Calculations with PBE in VASP were carried out for 8 crystals that contain aluminium, and the resulting density and volume per atom are tabulated below. Mean atomic masses are taken from the chemical formula and are not results of the calculations.

| crystal | mean atomic mass (u) | density (g/cm³) | volume per atom (Å³) |
|---|---|---|---|
| Al3H8 (P-3m1) | 8 | 1.43 | 9.4 |
| KZnAl4 (F-43m) | 35 | 2.73 | 21.6 |
| YAl5N6 (P31m) | 26 | 3.65 | 11.7 |
| AlGa2N2 (P4/mmm) | 39 | 3.89 | 16.6 |
| LuAl3N4 (P-43m) | 39 | 3.94 | 16.4 |
| Al2BAs2 (P-6m2) | 43 | 4.11 | 17.4 |
| AlGa3Sb2 (P3m1) | 80 | 5.62 | 23.6 |
| Al3CoRu2 (P-3m1) | 57 | 7.30 | 13.0 |

A tendency is seen for the density to be higher in crystals whose mean atomic mass is higher. This does not hold for KZnAl4 and YAl5N6. The mean atomic mass of KZnAl4 is higher, 35 u against 26 u, while its density is lower, 2.73 g/cm³ against 3.65 g/cm³. The atoms of KZnAl4 occupy more volume than those of YAl5N6 (21.6 Å³ against 11.7 Å³). This is why KZnAl4 is the less dense crystal, even though its atoms are heavier. Al3CoRu2 has the highest density of the table, 7.30 g/cm³, and Al3H8 the lowest, 1.43 g/cm³.